The following table brings together 10 crystals of space group P4/mmm, with elastic constant C44, minimum direct gap and longitudinal speed of sound for each, as calculated with PBEsol in the program VASP.

| crystal | C44 (GPa) | minimum direct gap (eV) | longitudinal speed of sound (km/s) |
|---|---|---|---|
| Sc3InN4 | 143 | 0.2 | 8.4 |
| CsGeI2Cl | 12 | 0.2 | 3.1 |
| CsCd4P3 | 11 | 0.4 | 3.2 |
| ScAlN2 | 201 | 0.6 | 10.5 |
| BaSrH4 | 22 | 0.7 | 4.2 |
| LaSc2S4Cl | 7 | 0.7 | 5.2 |
| SrLi4Se2I2 | 7 | 2.0 | 3.3 |
| LuGa2BiO6 | 95 | 2.4 | 6.0 |
| RbKH2 | 5 | 3.2 | 3.5 |
| NaLiCl2 | 16 | 5.5 | 5.0 |

The highest longitudinal speed of sound in the table belongs to ScAlN2, at 10.5 km/s, while CsGeI2Cl sits at the other end with 3.1 km/s. There is a general trend linking the two properties. Crystals whose longitudinal speed of sound is higher mostly have an elastic constant C44 that is higher too. The trend does not always hold. RbKH2 has a higher longitudinal speed of sound than CsGeI2Cl (3.5 km/s against 3.1 km/s), yet its elastic constant C44 is lower: 5 GPa compared with 12 GPa. Likewise, the longitudinal speed of sound of LaSc2S4Cl is higher than that of BaSrH4, 5.2 km/s against 4.2 km/s, and still its elastic constant C44 is lower, with 7 GPa for LaSc2S4Cl compared with 22 GPa for BaSrH4. The 3 crystals in the table that contain scandium have a mean longitudinal speed of sound of 8.0 km/s, compared with 4.0 km/s for the rest.